### Table of density and volume per atom for crystals that contain indium

Calculations with PET-MAD-S 1.6 in UPET 0.3.1 were carried out for 8 crystals that contain indium, and the resulting density and volume per atom are collected in the table. No calculation is needed for the mean atomic mass, which is fixed by the formula of each crystal.

| crystal | density (g/cm³) | volume per atom (Å³) | mean atomic mass (u) |
|---|---|---|---|
| In3As2P (C222) | 5.29 | 27.487 | 87.5 |
| V2GaInO8 (P2) | 5.55 | 10.332 | 34.5 |
| In2C3N6 (R-3c) | 3.79 | 13.926 | 31.8 |
| AlInSn4P2 (P-6m2) | 5.85 | 24.086 | 84.8 |
| In2Cu (Cmmm) | 7.82 | 20.748 | 97.7 |
| AlIn2As3 (P3m1) | 5.03 | 26.505 | 80.2 |
| In2Sn (antifluorite) | 6.22 | 31.003 | 116.1 |
| GaIn3AsP3 (Pm) | 4.84 | 24.976 | 72.8 |

On the whole, mean atomic mass increases along with volume per atom: where the volume per atom is larger, the mean atomic mass is usually higher too. Exceptions exist, such as AlIn2As3 compared with In2Cu. The volume per atom of AlIn2As3 (26.505 Å³) is larger than that of In2Cu (20.748 Å³), but its mean atomic mass (80.2 u) is lower than 97.7 u.

The smallest volume per atom is obtained for V2GaInO8 (10.332 Å³) and the largest volume per atom for In2Sn (31.003 Å³). The mean volume per atom is 26.323 Å³ for the 3 crystals that contain arsenic and 20.019 Å³ for all others in the table. Whether each of these crystals can be made is not settled by calculations like these, and some exist only on paper.